# Worked example: maximum atomic spin moment and mean nearest-neighbour distance of films that contain iron

The following table contains calculated values of maximum atomic spin moment and mean nearest-neighbour distance for 8 films that contain iron. The calculations were carried out in VASP 6.6.1 with PBE.

| crystal | crystal structure | film | max. spin moment of an atom (μB) | mean nearest-neighbour distance (Å) |
|---|---|---|---|---|
| FeCu3(110) | P4/mmm | 5.4 Å | 2.9 | 2.51 |
| FeSb2(010) | – | 13 Å, Sb at the surface | 2.0 | 2.56 |
| MnFe2Co2(001) | C2/m | 9.1 Å | 2.8 | 2.40 |
| MnFeNi(110) | – | 8 Å, Fe at the surface | 3.8 | 2.45 |
| FeCo(010) | Cmmm | 16.2 Å | 2.8 | 2.43 |
| FeCo2Ni2(110) | I4/mmm | 5.3 Å | 2.9 | 2.44 |
| Fe3Co2Ni(010) | Cmmm | 11.7 Å | 2.9 | 2.43 |
| Fe4CoNi2(0001) | R-3m | 17.2 Å | 3.0 | 2.39 |

The largest mean nearest-neighbour distance in the table is found for FeSb2(010) (2.56 Å), and the smallest mean nearest-neighbour distance for Fe4CoNi2(0001) (2.39 Å). If the maximum atomic spin moment and the mean nearest-neighbour distance of the crystals are compared, no clear pattern is found.